The table lists defect formation energy and maximum gap near the Fermi level for 11 point defects in crystals that contain gallium. I calculated all values with PBEsol in VASP 6.6.1.

```
crystal	crystal structure	defect	defect formation energy (eV)	max. gap near the Fermi level (eV)
ScGa2InO6	R3	Sc interstitial, cell of 41 atoms	1.6	2.384
AlGaO3	R32	Al-on-Ga antisite, cell of 40 atoms	-3.0	4.124
GaInCu2O4	P-3m1	O vacancy (next to 1 Cu), cell of 31 atoms	3.8	0.929
Zn2AlGa3O8	R-3m	Al-on-Ga antisite, cell of 28 atoms	-2.9	2.867
GaAlP2	R3m	Al-on-Ga antisite (site 1 of 2), −2.4% biaxial strain in the (0001) plane, cell of 32 atoms	-0.3	1.147
YAl2GaN4	P-42m	Ga-on-Al antisite, cell of 32 atoms	1.6	1.740
MgGa2GeN4	I-4	Ge-on-Ga antisite (site 1 of 2), cell of 40 atoms	2.0	1.840
GaInO3	R-3	Ga interstitial, cell of 41 atoms	4.5	1.135
ScGaN2	P3m1	Ga-on-Sc antisite, cell of 36 atoms	2.2	2.129
YAl4GaN6	Cm	Ga-on-Al antisite (site 4 of 4), cell of 36 atoms	1.8	2.641
Ga3AlN4	P-43m	Al-on-Ga antisite, cell of 32 atoms	-1.7	2.381
```

Crystals with a higher defect formation energy mostly have a smaller maximum gap near the Fermi level. Compare the Ga-on-Sc antisite in ScGaN2 and the Al-on-Ga antisite in GaAlP2. The defect formation energy of the Ga-on-Sc antisite in ScGaN2 is higher (2.2 eV against -0.3 eV), but its maximum gap near the Fermi level, 2.129 eV, is larger than that of the Al-on-Ga antisite in GaAlP2, 1.147 eV.

The tendency fails likewise for the Ga-on-Al antisite in YAl4GaN6 and the Al-on-Ga antisite in Ga3AlN4. Of the two, the Ga-on-Al antisite in YAl4GaN6 has the higher defect formation energy (1.8 eV versus -1.7 eV), but its maximum gap near the Fermi level is larger, at 2.641 eV versus 2.381 eV. 3 crystals contain indium. Their maximum gap near the Fermi level averages 1.483 eV, against 2.359 eV for the remaining ones.